Crystals that contain germanium: c-axis product of resistivity and mean free path, electron–phonon coupling constant and mean nearest-neighbour distance

Here 17 crystals that contain germanium are compared by their c-axis product of resistivity and mean free path, electron–phonon coupling constant and mean nearest-neighbour distance, each value calculated with PBEsol as implemented in the unnamed plane-wave code.

```
crystal    structure  c-axis product of resistivity and mean free path (×10⁻¹⁶ Ω m²)  electron–phonon coupling λ  mean nearest-neighbour distance (Å)
VRuGe          P-6m2                                                           5.901                         0.9                                 2.52
TiTaGe2         R-3m                                                          14.870                         0.7                                 2.57
LaAu2Ge2      I4/mmm                                                          14.387                         0.5                                 2.70
WMoGeC          P3m1                                                          10.442                         0.3                                 2.29
LaRhGe3         I4mm                                                          18.590                         0.3                                 2.57
SrAg2Ge2      I4/mmm                                                          10.730                         0.3                                 2.71
NbNiGe        P6_3mc                                                           9.273                         0.3                                 2.46
ZrTaV2Ge2       P4mm                                                          23.290                         0.3                                 2.60
CaCu2Ge2      I4/mmm                                                           9.291                         0.3                                 2.56
Pt2Ge         I4/mmm                                                           6.740                         0.3                                 2.53
TaSiGe          I4mm                                                          16.013                         0.3                                 2.71
BaCuGe3         I4mm                                                          84.520                         0.3                                 2.67
NbWGe4        P4/mmm                                                          42.376                         0.2                                 2.71
MoGe2         I4/mmm                                                          22.058                         0.2                                 2.66
MoGe         WC type                                                          13.290                         0.2                                 2.56
WSiGe           I4mm                                                          34.811                         0.1                                 2.62
WMoSi3Ge        P4mm                                                          39.640                         0.1                                 2.60
```

Reading down the column, BaCuGe3 has the largest c-axis product of resistivity and mean free path, 84.520 ×10⁻¹⁶ Ω m², and VRuGe the smallest, 5.901 ×10⁻¹⁶ Ω m². If the rows are compared pairwise, the one with the larger c-axis product of resistivity and mean free path usually also has the larger mean nearest-neighbour distance. Compare ZrTaV2Ge2 with SrAg2Ge2. With 23.290 ×10⁻¹⁶ Ω m² against 10.730 ×10⁻¹⁶ Ω m², ZrTaV2Ge2 has the larger c-axis product of resistivity and mean free path, and still its mean nearest-neighbour distance is smaller: 2.60 Å against 2.71 Å.